Using the unnamed code at the rVV10 level, I obtained the mean nearest-neighbour distance, layer spacing and band gap for 13 sheets that contain silicon, as tabulated below.

| crystal | form | mean nearest-neighbour distance (Å) | layer spacing (Å) | band gap (eV) |
|---|---|---|---|---|
| Si6GeSn2PbC6 | 2 layers | 2.03 | 14.69 | 0.0 |
| SiSnTe | 2 layers | 2.96 | 10.88 | 0.0 |
| MgSiTe3 | 2 layers | 2.82 | 10.36 | 0.0 |
| Si2Te | 3 layers | 2.45 | 10.15 | 0.0 |
| Al2Si4O11 | 2 layers | 1.64 | 9.34 | 4.0 |
| SiPbTeC | 2 layers | 2.16 | 8.33 | 0.3 |
| SiBiTe3 | 2 layers | 2.65 | 7.21 | 0.9 |
| SiSbTe3 | 2 layers | 2.63 | 7.16 | 0.7 |
| Cr2SiGeTe6 | 2 layers | 2.60 | 6.93 | 0.4 |
| CrSiTe3 | 3 layers | 2.56 | 6.93 | 0.5 |
| SiP | 3 layers | 2.29 | 6.81 | 1.1 |
| Cr2SiGeSe6 | 2 layers | 2.41 | 6.52 | 0.8 |
| SiS2 | parallel, S over S | 2.33 | 6.37 | 1.3 |

In general, the band gap is smaller where the layer spacing is larger, although the trend is not strict. An exception is found for Al2Si4O11 and Cr2SiGeTe6: the layer spacing of Al2Si4O11 is larger (9.34 Å against 6.93 Å), yet its band gap is larger (4.0 eV against 0.4 eV). Averaged over the 8 crystals that contain tellurium, the band gap is 0.3 eV. The remaining crystals average 1.4 eV.